To get a feel for how such data can be read, we start from a table of 6 crystals of space group Cmmm that contain oxygen. Their minimum direct gaps were calculated with LAK in VASP. It is important to know that the atomic positions and cell shapes came from an earlier relaxation with LDA. The mean atomic mass is listed only for comparison, since it can be found from the formula without any calculation.

| crystal | mean atomic mass (u) | minimum direct gap (eV) |
|---|---|---|
| ZrSi3O8 | 25.29 | 3.729 |
| Ta2O5 | 63.13 | 3.557 |
| HfSnO4 | 60.20 | 3.501 |
| Ti2SnPb3O9 | 65.34 | 2.992 |
| HfTi2Pb3O9 | 69.32 | 2.735 |
| ZrTi2Pb3O9 | 63.50 | 2.719 |

Reading down the column, we find that the minimum direct gap is largest for ZrSi3O8, at 3.729 eV, and smallest for ZrTi2Pb3O9, at 2.719 eV. The minimum direct gap and the mean atomic mass generally move in opposite directions here: where the minimum direct gap is larger, the mean atomic mass is usually lower. We should not expect the rule to hold for every pair. For Ta2O5 and HfSnO4, the minimum direct gap values are 3.557 eV and 3.501 eV, so Ta2O5 has the larger one, but the mean atomic mass values are 63.13 u and 60.20 u, and the mean atomic mass of Ta2O5 is higher. If we separate the crystals that contain lead from the others, we find a mean minimum direct gap of 2.815 eV for these 3 and 3.596 eV for the remaining ones.